The minimum direct gaps shown here for 9 crystals of two elements come from revTPSS calculations run in VASP. The crystal structures had been relaxed with r2SCAN before these calculations. Mean atomic masses in the table follow from the formulas and are not results of the calculations.

```
crystal  structure  minimum direct gap (eV)  mean atomic mass (u)
LiCl     rock salt                      6.7                    21
AlN       wurtzite                      4.2                    20
CaC2          C2/c                      2.8                    21
TiO2      P4_2/nmc                      2.7                    27
SnO2            Cc                      2.5                    50
B6O           R-3m                      1.7                    12
MgTe2         Pa-3                      1.3                    93
In2O3         Ia-3                      1.1                    56
WSe3        P4/ncc                      0.6                   105
```

Minimum direct gap and mean atomic mass tend to move in opposite directions here: a higher mean atomic mass mostly comes with a smaller minimum direct gap. Against the tendency, LiCl has a higher mean atomic mass than B6O (21 u against 12 u) and still a minimum direct gap that is larger, 6.7 eV against 1.7 eV. The largest minimum direct gap in the table belongs to LiCl (6.7 eV), the smallest to WSe3 (0.6 eV).